Listed are 7 crystals that contain nitrogen together with their densities of states near the Fermi level. The values were calculated in Quantum ESPRESSO with rVV10. Relaxation of the crystal structures had been carried out beforehand with PBE. While the other quantities are calculated, the mean atomic mass is fixed by the chemical formula.

| crystal | structure | DOS within 0.2 eV of the Fermi level (states/eV per atom) | mean atomic mass (u) |
|---|---|---|---|
| Ti2NbN3 | Immm | 0.433 | 38.44 |
| Hf2N | rutile | 0.425 | 123.66 |
| Ta2W3N5 | P-6m2 | 0.358 | 98.35 |
| NbN | wurtzite | 0.295 | 53.46 |
| Zr2CN | R-3m | 0.255 | 52.12 |
| In3AsN2 | P3m1 | 0.171 | 74.57 |
| Ga3AsN2 | P3m1 | 0.130 | 52.02 |

Within this table, the mean atomic mass and the density of states near the Fermi level show no clear relation to each other. For Zr2CN and Ga3AsN2 the mean atomic mass is nearly identical (52.12 u and 52.02 u), while the density of states near the Fermi level differs noticeably (0.255 states/eV per atom and 0.130 states/eV per atom). With 0.433 states/eV per atom, Ti2NbN3 shows the highest density of states near the Fermi level of the set, while Ga3AsN2, with 0.130 states/eV per atom, shows the lowest.